Crystals of space group Fm-3m that contain iodine: density and lattice parameter a

The table below gives the density and lattice parameter a of 11 crystals of space group Fm-3m that contain iodine, which I calculated with r2SCAN in GPAW 26.7.0. Unlike the other columns, the mean atomic mass is fixed by the formula.

\begin{tabular}{lrrr}
\hline
crystal & density (g/cm³) & mean atomic mass (u) & a (Å) \\
\hline
Rb2HfI6 & 4.6 & 123 & 11.6675 \\
K2PtI6 & 4.8 & 115 & 11.2704 \\
Cs2TeI6 & 4.6 & 128 & 11.8980 \\
K2CuSbI6 & 4.3 & 102 & 11.6901 \\
Cs2PtI6 & 5.2 & 136 & 11.5803 \\
Rb2TeI6 & 4.3 & 118 & 11.7710 \\
LaI3 & 6.2 & 130 & 8.2469 \\
K2TaI6 & 4.6 & 113 & 11.4106 \\
Cs2ZrI6 & 4.5 & 124 & 11.8260 \\
Cs2HfI6 & 4.9 & 134 & 11.8129 \\
Li8I7Cl & 3.9 & 61 & 11.8812 \\
\hline
\end{tabular}

I see a general tendency for mean atomic mass and density to increase together. The tendency does not hold for Cs2ZrI6 and K2PtI6. Although Cs2ZrI6 has the higher mean atomic mass, 124 u compared with 115 u, its density of 4.5 g/cm³ is lower than the 4.8 g/cm³ of K2PtI6. I attribute the lower density of Cs2ZrI6 to the room its atoms take up: the volume per atom is 45.942 Å³ for Cs2ZrI6 and 39.766 Å³ for K2PtI6. Density is the mean atomic mass over the volume per atom, so this difference outweighs the heavier atoms of Cs2ZrI6. With mean atomic mass values of 128 u and 130 u, Cs2TeI6 and LaI3 are almost equal in this respect, yet their density differs clearly: 4.6 g/cm³ against 6.2 g/cm³. Of all entries, LaI3 shows the highest density (6.2 g/cm³) and Li8I7Cl the lowest (3.9 g/cm³).